## Films with (110) faces and their electron affinity and ionisation energy

For this table we took 6 films with (110) faces and ran HSE06@PBE calculations in GPAW 26.7.0 to get their electron affinity and ionisation energy. All the crystal structures had been relaxed beforehand with rev-vdW-DF2, and those were the structures the calculations used.

```
crystal                            film  electron affinity (eV)  ionisation energy (eV)
MgSn2PbS4(110)  12 Å, Mg at the surface                    3.02                    4.46
PbSnS2(110)     12 Å, Pb at the surface                    2.91                    4.48
PbSe(110)       13 Å, Pb at the surface                    3.68                    5.05
SnPb2Se3(110)   13 Å, Sn at the surface                    4.01                    5.30
CdPb2Se3(110)   13 Å, Cd at the surface                    4.73                    5.43
GePb2Se3(110)   13 Å, Ge at the surface                    4.56                    5.60
```

For ionisation energy, the range ran from 4.46 eV for MgSn2PbS4(110) up to 5.60 eV for GePb2Se3(110). We saw ionisation energy follow electron affinity in the main, so that a larger electron affinity usually went with a higher ionisation energy. An exception we marked was MgSn2PbS4(110). Its electron affinity of 3.02 eV was larger than the 2.91 eV of PbSnS2(110), but its ionisation energy of 4.46 eV came out lower than the 4.48 eV of PbSnS2(110). The 3 crystals that contain tin had a mean ionisation energy of 4.75 eV, compared with 5.36 eV for the others.